## Table of effective hole mass, effective electron mass and band gap for crystals of 5 elements

For 19 crystals of 5 elements, effective hole mass, effective electron mass and band gap as calculated with LDA using GPAW 26.7.0. The structures used had been relaxed with r2SCAN. The mean atomic mass is not a calculated result. It follows from the formula.

| crystal | structure | hole mass (mₑ) | mean atomic mass (u) | electron mass (mₑ) | band gap (eV) |
|---|---|---|---|---|---|
| TiZnCuAgS4 | I-4 | 1.62 | 52 | 1.28 | 0.567 |
| Ca2LiMg2B3N6 | Fmmm | 0.81 | 18 | 0.39 | 1.928 |
| Ca3LiMgB3N6 | R-3m | 0.80 | 19 | 0.40 | 1.997 |
| Hf2TiSnPb4O12 | I4mm | 0.58 | 77 | 0.31 | 2.314 |
| Mg2BeCd2HgS6 | Pm | 0.43 | 56 | 0.18 | 1.435 |
| Ge3Sb2Te3SeS2 | Cm | 0.39 | 90 | 0.16 | 0.352 |
| ZnBeCdHgS4 | Cm | 0.31 | 64 | 0.12 | 0.616 |
| Zn4Be2Cd3Hg3S12 | Cm | 0.29 | 67 | 0.11 | 0.567 |
| AlInHgTe2S2 | C2 | 0.26 | 95 | 0.13 | 0.673 |
| Al5GaSbAs3P2 | Cm | 0.26 | 51 | 0.31 | 0.883 |
| Mg2BeCd2HgSe6 | Pm | 0.25 | 80 | 0.11 | 0.887 |
| AlGaInBP4 | Pm | 0.24 | 43 | 0.50 | 0.598 |
| Al3Ga3SbAs3P2 | Cm | 0.20 | 58 | 0.17 | 0.679 |
| Al2Ga4SbAs3P2 | Cm | 0.17 | 62 | 0.09 | 0.384 |
| Al2Ga2SbAs2P | Aem2 | 0.15 | 62 | 0.14 | 0.598 |
| Al2Ga2SbAs2P | Ama2 | 0.15 | 62 | 0.14 | 0.622 |
| Al2GaCd3As3Se3 | Cm | 0.13 | 77 | 0.05 | 0.589 |
| Ga6In2SbAsP6 | P1 | 0.11 | 64 | 0.06 | 0.512 |
| Al3GaIn2Sb2As4 | Cm | 0.07 | 77 | 0.03 | 0.331 |

Where effective electron mass is larger, effective hole mass is mostly larger as well. An exception is AlGaInBP4: its effective electron mass is larger than that of Ge3Sb2Te3SeS2 (0.50 mₑ against 0.16 mₑ), yet its effective hole mass is smaller (0.24 mₑ against 0.39 mₑ). Effective hole mass ranges from 0.07 mₑ for Al3GaIn2Sb2As4 to 1.62 mₑ for TiZnCuAgS4.